# Band gap, lattice parameter a and effective electron mass of crystals of space group R32

Here 7 crystals of space group R32 are set side by side by their band gap, lattice parameter a and effective electron mass. Every value was computed with r2SCAN+rVV10 using VASP.

| crystal | band gap (eV) | a (Å) | electron mass (mₑ) |
|---|---|---|---|
| SrAl2B2O7 | 5.133 | 4.90 | 0.5 |
| SrSc2B2O7 | 4.767 | 5.12 | 0.6 |
| BaAl2B2O7 | 5.115 | 5.02 | 0.5 |
| BaSc2B2O7 | 4.464 | 5.26 | 0.6 |
| Al6AsN5 | 1.038 | 5.67 | 0.2 |
| Ga6AsN5 | 0.330 | 5.78 | 0.1 |
| Sc2PbB2O7 | 4.530 | 5.15 | 1.0 |

SrAl2B2O7 has the smallest lattice parameter a in the table (4.90 Å), and Ga6AsN5 the largest (5.78 Å). The ranking by lattice parameter a is a perfect mirror image of the ranking by band gap here.